**Results for films with (110) faces: electron affinity, ionisation energy and minimum direct gap**

The table below lists the electron affinity, ionisation energy and minimum direct gap of 18 films with (110) faces. All values were calculated with PBE in the unnamed code.

| crystal | crystal structure | film | electron affinity (eV) | ionisation energy (eV) | minimum direct gap (eV) |
|---|---|---|---|---|---|
| NbN(110) | I4_1md | 17.5 Å | 2.62 | 2.9 | 0.27 |
| Y2Sc3N5(110) | I4/mmm | 9.4 Å | 3.07 | 3.2 | 0.15 |
| C(110) | diamond | 6.3 Å, H-capped | 1.04 | 3.3 | 2.28 |
| CaO(110) | rock salt | 13.7 Å | 1.43 | 3.7 | 2.23 |
| Pb6Te2SeS3(110) | P2/m | 3.8 Å | 3.80 | 4.2 | 0.40 |
| GaSb(110) | zinc blende | 13.2 Å | 4.08 | 4.5 | 0.53 |
| Si2GeC(110) | Pmc2_1 | 6.0 Å | 4.52 | 4.9 | 0.43 |
| Li2S(110) | antifluorite | 10.1 Å | 1.97 | 5.4 | 3.47 |
| MgZnCd2S2O2(110) | Amm2 | 7.0 Å | 4.16 | 5.6 | 1.51 |
| AlN(110) | zinc blende | 12.4 Å | 2.98 | 5.6 | 2.95 |
| ZnSe(110) | zinc blende | 6.1 Å | 3.79 | 5.7 | 1.91 |
| CdSe(110) | – | 9 Å, Se at the surface | 4.37 | 5.7 | 1.35 |
| AlAgSe2(110) | I-42d | 8.5 Å | 4.06 | 5.7 | 1.79 |
| BP(110) | zinc blende | 6.4 Å | 5.14 | 5.8 | 1.51 |
| AlP(110) | zinc blende | 7.7 Å | 4.35 | 5.8 | 1.81 |
| ZnO(110) | zinc blende | 4.9 Å | 4.34 | 5.9 | 1.51 |
| TiO2(110) | C2/m | 3.6 Å | 4.31 | 7.5 | 3.20 |
| LuVO4(110) | I4_1/amd | 10.0 Å | 4.92 | 7.6 | 2.67 |

- The electron affinity spans from 1.04 eV for C(110) to 5.14 eV for BP(110).
- As a rule, where the ionisation energy is higher, the electron affinity is larger too.
- The ionisation energy of ZnSe(110) is higher than that of Si2GeC(110), 5.7 eV compared with 4.9 eV, and still its electron affinity is smaller: 3.79 eV for ZnSe(110), 4.52 eV for Si2GeC(110).